**The distance to the site's neighbours and density of states near the Fermi level of point defects in crystals that contain niobium from calculation**

Gathered in the table are 8 point defects in crystals that contain niobium, together with their distance to the site's neighbours and density of states near the Fermi level as calculated with VASP 6.6.1 using r2SCAN.

```
crystal,crystal structure,defect,mean distance to neighbours (Å),DOS within 0.4 eV of the Fermi level (states/eV per atom)
NbCo2,cubic Laves,"W-doped, cell of 24 atoms",2.768,1.450
Nb,bcc,"Fe-doped, cell of 32 atoms",2.750,1.277
Nb3W,Pmmm,"16.7% Ta, −0.8% biaxial strain in the (100) plane",2.821,0.987
Nb5Ge3,I4/mcm,8.33% Bi,2.814,0.441
TaNbC,Cm,11.1% P,2.368,0.377
TaNb3N4,Pmm2,8.33% V,2.180,0.195
TaNbVN3,R3,"Mo-doped, cell of 24 atoms",2.168,0.118
TaNb3V2N6,P3m1,11.1% W,2.175,0.115
```

The data suggest that the density of states near the Fermi level is generally higher in crystals whose distance to the site's neighbours is larger. A counterexample is provided by Nb3W with 16.7% Ta, whose distance to the site's neighbours is larger than that of W-doped NbCo2 (2.821 Å against 2.768 Å) while its density of states near the Fermi level is lower (0.987 states/eV per atom against 1.450 states/eV per atom).